Below are the Poisson's ratio, mean nearest-neighbour distance and shear modulus of 8 crystals that contain vanadium. All values were calculated with PET-OMAD-S, using UPET.

```
crystal    structure  Poisson's ratio  mean nearest-neighbour distance (Å)  shear modulus (GPa)
ZrVN2           R-3m           0.2916                                 2.13                130.9
Lu2VAsO8       I-4m2           0.2906                                 1.81                 53.1
VPt             Pmma           0.2914                                 2.65                120.0
Ti5V2C2N5        R3m           0.2475                                 2.08                167.1
BiVO4         P4/nbm           0.3359                                 1.85                 47.1
YNb2V4Sn6       C222           0.2403                                 2.81                 77.5
LiVCu2S4       P-42m           0.2672                                 2.24                 15.0
VW2CN2          Amm2           0.2676                                 2.13                190.4
```

Highest value of shear modulus: VW2CN2, 190.4 GPa. Lowest value: LiVCu2S4, 15.0 GPa. For these crystals, the shear modulus gives no clear indication of the Poisson's ratio. For the 3 crystals that contain nitrogen, the shear modulus averages 162.8 GPa, compared with 62.5 GPa for all others.